Substitution energy and maximum gap near the Fermi level of boron-doped crystals

Below are substitution energy and maximum gap near the Fermi level of 15 boron-doped crystals, calculated with PBEsol using Quantum ESPRESSO.

```
crystal    crystal structure                                                              defect  substitution energy (eV)  max. gap near the Fermi level (eV)
SiGe                   I-4m2                                           B-doped, cell of 30 atoms                      0.82                                0.28
Si3Ge5                   R3m                                           B-doped, cell of 32 atoms                      0.93                                0.33
Sc2AlN3               Cmc2_1                                           B-doped, cell of 36 atoms                      1.96                                1.03
ZnSiN2                   R3m                                           B-doped, cell of 28 atoms                      1.40                                1.17
Ge3N4                  I-43d                                           B-doped, cell of 28 atoms                      0.18                                1.87
GaN                 wurtzite                                           B-doped, cell of 36 atoms                      0.20                                2.01
AgCSN                   C2/c                                           B-doped, cell of 32 atoms                      0.41                                2.19
HfSi2SnO8              I-4m2                                           B-doped, cell of 36 atoms                      3.86                                2.54
AlN                rock salt                                           B-doped, cell of 32 atoms                      3.25                                2.99
GeO2                  P3_121                                           B-doped, cell of 27 atoms                      0.65                                3.12
Si2GeN4                I-42d                                           B-doped, cell of 28 atoms                      2.50                                3.13
C                    diamond  B-doped, +0.5% biaxial strain in the (111) plane, cell of 32 atoms                      1.12                                3.86
Si3N4                 P6_3/m                                           B-doped, cell of 28 atoms                      2.66                                4.08
SiO2                  P3_221                                           B-doped, cell of 27 atoms                      4.19                                5.54
CO2                   P3_121                                           B-doped, cell of 27 atoms                     -2.81                                6.28
```

Maximum gap near the Fermi level does not follow substitution energy in any clear way here. B-doped CO2 and B-doped SiGe mark the two ends of the range in maximum gap near the Fermi level, with 6.28 eV and 0.28 eV. The defects are neutral, and their energies are for atoms exchanged with the pure elements.